Calculations with r2SCAN in VASP 6.6.1 gave the Fermi velocity, mean nearest-neighbour distance and density of states near the Fermi level of 18 crystals of the CsCl type. These values are collected in the table.

```
crystal  mean Fermi velocity (×10⁵ m/s)  mean nearest-neighbour distance (Å)  DOS within 0.2 eV of the Fermi level (states/eV per atom)
ThBi                                4.0                                3.412                                                       1.00
LuMg                                4.5                                3.219                                                       0.95
GaBi                               12.3                                3.200                                                       0.55
NaHg                               10.7                                3.176                                                       0.41
ThSi                                3.8                                3.150                                                       1.32
ThP                                 5.1                                3.081                                                       0.74
InGe                               12.7                                3.072                                                       0.48
LuAg                                6.8                                3.056                                                       0.52
InS                                11.2                                2.989                                                       0.23
ZrAg                                2.8                                2.969                                                       1.55
LiHg                               12.5                                2.849                                                       0.29
PtMo                                4.3                                2.737                                                       1.57
GaPd                                9.2                                2.668                                                       0.32
TaCo                                4.7                                2.661                                                       0.31
MnRu                                6.1                                2.595                                                       0.51
VCu                                 2.2                                2.543                                                       0.76
BePd                                6.3                                2.438                                                       0.40
NiO                                 2.0                                2.242                                                       1.02
```

ThBi has the largest mean nearest-neighbour distance in the table, at 3.412 Å. NiO has the smallest, at 2.242 Å. Sorting by the mean nearest-neighbour distance does not sort the Fermi velocity in any clear way. Compare InGe and LuAg. Their mean nearest-neighbour distance is close, at 3.072 Å and 3.056 Å. Their Fermi velocity is far apart, at 12.7 ×10⁵ m/s and 6.8 ×10⁵ m/s.